**Films with (10-11) faces: calculated mean nearest-neighbour distance, band gap and surface energy**

This table gives the mean nearest-neighbour distance, band gap and surface energy for 9 films with (10-11) faces. The values come from calculations with r2SCAN+D3(BJ), done in the unnamed plane-wave code.

| crystal | crystal structure | film | mean nearest-neighbour distance (Å) | band gap (eV) | surface energy (J/m²) |
|---|---|---|---|---|---|
| Al2O3(10-11) | R-3c | 9.9 Å | 1.7882 | 4.521 | 2.8 |
| Zr3O2(10-11) | R-3c | 11.5 Å | 2.1935 | 0.000 | 2.1 |
| ZnGeO3(10-11) | R-3 | 8.2 Å | 1.8134 | 2.424 | 1.8 |
| Ca2SF2(10-11) | P-3m1 | 9.0 Å | 2.3005 | 1.410 | 1.5 |
| ThAg2(10-11) | P6/mmm | 10.3 Å | 2.9083 | 0.000 | 1.4 |
| Ag(10-11) | P6_3/mmc | 6.6 Å | 2.8413 | 0.000 | 1.4 |
| MgZn2N2(10-11) | P-3m1 | 5.1 Å | 2.0619 | 0.535 | 1.3 |
| GeO2(10-11) | P3_121 | 3.4 Å | 1.8413 | 1.534 | 1.3 |
| LiNbO3(10-11) | R-3 | 17.3 Å | 1.9021 | 4.152 | 1.1 |

Crystals with a larger band gap mostly have a smaller mean nearest-neighbour distance. There are exceptions. Ca2SF2(10-11) and Zr3O2(10-11) go against this tendency. The band gap of Ca2SF2(10-11) is larger, 1.410 eV against 0.000 eV. Yet its mean nearest-neighbour distance is larger, 2.3005 Å against 2.1935 Å.